### A table of volume per atom and lattice parameter b for crystals of space group Pm that contain selenium

In this example we look at 14 crystals of space group Pm that contain selenium. For each of them the table gives the volume per atom and lattice parameter b, all calculated with r2SCAN+D3(BJ) using the unnamed code.

```
crystal      volume per atom (Å³)   b (Å)
ReMoSeS3                     18.3  3.1826
W2Mo2Te5Se3                  24.0  3.4196
Hf2TiWSe3S5                  21.4  3.4190
ZrTiSe5S                     22.3  3.6364
GeSnSe2S2                    23.0  3.6245
PtMoSeS3                     19.0  3.2949
GaIn3Se2S2                   26.7  3.8634
Hf2WMoSe3S5                  20.9  3.3626
HfTiSe6                      22.6  3.6395
Th2Se3S3                     27.5  4.1942
Th2SeS5                      26.4  4.1697
ThSe2S                       28.1  4.2034
BiSb3Se4S2                   27.0  3.9987
As3PSe6                      23.6  3.7026
```

Of all the crystals listed, ThSe2S has the largest lattice parameter b (4.2034 Å) and ReMoSeS3 the smallest (3.1826 Å). The volume per atom and the lattice parameter b generally go up together here: where the volume per atom is larger, the lattice parameter b is usually larger too. The comparison of W2Mo2Te5Se3 with HfTiSe6 goes against the trend. Although W2Mo2Te5Se3 has the larger volume per atom of the two, 24.0 Å³ rather than 22.6 Å³, its lattice parameter b is smaller: 3.4196 Å against 3.6395 Å. If we separate the crystals that contain thorium from the others, we find a mean lattice parameter b of 4.1891 Å for these 3 and 3.5585 Å for the remaining ones.